For this entry we calculated the mean nearest-neighbour distance, density and formation energy of 13 crystals that contain germanium, using SevenNet-0 as implemented in SevenNet 0.13.0.

| crystal | structure | mean nearest-neighbour distance (Å) | density (g/cm³) | formation energy (eV/atom) |
|---|---|---|---|---|
| GeSnPb4C2 | P3m1 | 2.5209 | 8.35 | 0.94 |
| SiGe2 | P6_3/mmc | 2.7631 | 5.25 | 0.38 |
| Si2GeSn2 | R3m | 2.5562 | 4.53 | 0.13 |
| Ge2Sb2Se2S3 | Cm | 2.5310 | 4.46 | -0.21 |
| PdPtGe2 | Pmn2_1 | 2.5293 | 11.10 | -0.49 |
| TiCoGe | P-62m | 2.4642 | 7.20 | -0.65 |
| ZrGe3Sn2O9 | P-3m1 | 2.0861 | 5.29 | -1.43 |
| Sr6GeSnO2 | P4/mmm | 2.7780 | 4.59 | -1.49 |
| SiGe3O8 | R-3 | 1.8612 | 6.06 | -1.64 |
| Mg2GeSnO6 | C2/m | 2.0050 | 5.37 | -2.01 |
| Si3GeO8 | P3m1 | 1.6211 | 2.17 | -2.50 |
| Mg4HfGeO8 | P3m1 | 1.9169 | 4.71 | -2.57 |
| Ti3GeO8 | Pmmm | 1.9466 | 4.54 | -2.70 |

Crystals with a higher formation energy tend to have a larger mean nearest-neighbour distance as well, though this is a tendency and not a strict rule. For GeSnPb4C2 and Sr6GeSnO2 the rule breaks down. The formation energy is 0.94 eV/atom for GeSnPb4C2 and -1.49 eV/atom for Sr6GeSnO2, while the mean nearest-neighbour distance is 2.5209 Å for GeSnPb4C2 and 2.7780 Å for Sr6GeSnO2, so the mean nearest-neighbour distance of GeSnPb4C2 is smaller. Of all the entries, Sr6GeSnO2 has the largest mean nearest-neighbour distance, at 2.7780 Å, and Si3GeO8 has the smallest, at 1.6211 Å.